# Calculated formation energy, elastic constant C11, bulk modulus and density for crystals that contain titanium

For 15 crystals that contain titanium, the table gives formation energy, elastic constant C11, bulk modulus and density. Everything in it was computed with PET-OMAD-S in UPET.

```
crystal                formation energy (eV/atom)  C11 (GPa)  bulk modulus (GPa)  density (g/cm³)
TiN (rock salt)                           -1.9668     594.75              282.80            5.536
HfTi3B8 (P6/mmm)                          -1.0899     588.43              223.98            6.455
TiTa4WC6 (P3m1)                           -0.6069     495.97              299.57           13.338
Ti2VCN2 (P3m1)                            -1.4490     492.61              276.50            5.648
Hf2TiNb2N5 (I4mm)                         -1.6445     484.83              274.39           10.264
Ti4VC5 (R-3m)                             -0.8634     470.46              264.14            5.213
Ti3Nb2N5 (R-3m)                           -1.6517     469.22              283.33            6.785
TiWN (P4/nmm)                             -0.4317     403.42              215.49           11.520
TiNb2Ru3 (P4/mmm)                         -0.3688     329.16              230.29            9.913
Ti2ZnCuSi4 (P-4m2)                        -0.5027     227.43              128.28            5.161
TiPtGe (half-Heusler)                     -0.8977     205.93              155.34           10.116
Ti6ZnSn (P-6m2)                           -0.2148     200.14              116.54            5.908
TiGa2Ag (P4/mmm)                          -0.3262     145.28              106.64            7.873
Ti3Au (Cu3Au type)                        -0.2751     142.87              129.74            8.725
Ti2GaCu (P4/mmm)                          -0.2931     141.21              118.21            6.583
```

At the top end for elastic constant C11 is TiN with 594.75 GPa. At the bottom is Ti2GaCu with 141.21 GPa. As a rule, a higher bulk modulus goes along with a higher elastic constant C11 in this table, though it doesn't hold for every pair. One exception is Ti3Nb2N5 compared with HfTi3B8: the bulk modulus of Ti3Nb2N5 is higher (283.33 GPa against 223.98 GPa), but its elastic constant C11 is lower, at 469.22 GPa against 588.43 GPa.